### Table of maximum zone-centre phonon frequency without LO shift, elastic constant C33 and minimum optical phonon frequency for crystals that contain barium

The following values of maximum zone-centre phonon frequency without LO shift, elastic constant C33 and minimum optical phonon frequency for 11 crystals that contain barium are calculated, not measured. The calculations used PET-OMat-S+D3(BJ) as implemented in UPET.

| crystal | structure | max. phonon at Γ, no LO shift (cm⁻¹) | C33 (GPa) | min. optical phonon at Γ (cm⁻¹) |
|---|---|---|---|---|
| BaPb2P2 | P-3m1 | 226.2 | 48.55 | 62.2 |
| Ba2PI | R-3m | 207.2 | 37.64 | 57.2 |
| Ba3Se2S | P-6m2 | 238.2 | 78.19 | 31.0 |
| BaHfFe2O6 | R3 | 659.2 | 193.15 | 117.0 |
| BaTa2Nb2O11 | R-3m | 973.2 | 108.50 | -48.6 |
| BaMg2AsP | P4mm | 378.7 | 60.20 | 75.5 |
| BaBeTe2 | P3m1 | 426.7 | 92.22 | 10.8 |
| BaCd2AsP | P4mm | 278.5 | 63.15 | 54.1 |
| BaNb2P2O11 | R-3m | 1135.9 | 96.36 | -102.0 |
| BaBeS2 | P3m1 | 574.7 | 134.75 | 48.4 |
| BaBeSe2 | P3m1 | 498.3 | 114.32 | 19.1 |

The elastic constant C33 is highest for BaHfFe2O6, at 193.15 GPa, and lowest for Ba2PI, at 37.64 GPa. There is a broad tendency for the elastic constant C33 and the maximum zone-centre phonon frequency without LO shift to rise together, with some exceptions. BaBeS2 does not follow this pattern: its elastic constant C33 is higher than that of BaNb2P2O11 (134.75 GPa against 96.36 GPa), yet its maximum zone-centre phonon frequency without LO shift is lower (574.7 cm⁻¹ against 1135.9 cm⁻¹). Along the series BaBeS2 134.75 GPa, BaBeSe2 114.32 GPa, BaBeTe2 92.22 GPa, in which one element is replaced by the next down its group, the elastic constant C33 falls at each step. Negative frequencies in the table stand for imaginary modes. Where one appears, the structure is unstable as given.